**Results: shear modulus, maximum zone-centre phonon frequency without LO shift and bulk modulus for crystals that contain platinum**

The table below lists the shear modulus, maximum zone-centre phonon frequency without LO shift and bulk modulus of 9 crystals that contain platinum, which I calculated with MACE-MPA-0 in MACE 0.3.16.

| crystal | structure | shear modulus (GPa) | max. phonon at Γ, no LO shift (cm⁻¹) | bulk modulus (GPa) |
|---|---|---|---|---|
| Ni3Pt5 | Cmm2 | 69.14 | 212 | 230.24 |
| FeNi8Pt7 | Fmmm | 86.33 | 241 | 222.21 |
| Pd2Pt3 | C2/m | 57.19 | 186 | 211.83 |
| Co2PdPt | C2/m | 92.76 | 214 | 193.99 |
| CoPtSiGe | P2_1/m | 71.65 | 345 | 170.41 |
| ZrNi2PtSi4 | Pm | 40.73 | 388 | 140.83 |
| Al10Co3PtRh | Pm | 66.87 | 389 | 135.22 |
| Pd3PtSiGe3 | Pm | 44.23 | 309 | 123.63 |
| Ni3PtGe4 | P2_1/m | 47.79 | 263 | 122.81 |

Ni3Pt5 has the highest bulk modulus in the table, 230.24 GPa, and Ni3PtGe4 has the lowest bulk modulus, 122.81 GPa. On the whole, the maximum zone-centre phonon frequency without LO shift is lower where the bulk modulus is higher. One pair that does not fit is ZrNi2PtSi4 (bulk modulus 140.83 GPa, maximum zone-centre phonon frequency without LO shift 388 cm⁻¹) and Ni3PtGe4 (bulk modulus 122.81 GPa, maximum zone-centre phonon frequency without LO shift 263 cm⁻¹). The bulk modulus of ZrNi2PtSi4 is higher, and still its maximum zone-centre phonon frequency without LO shift is higher.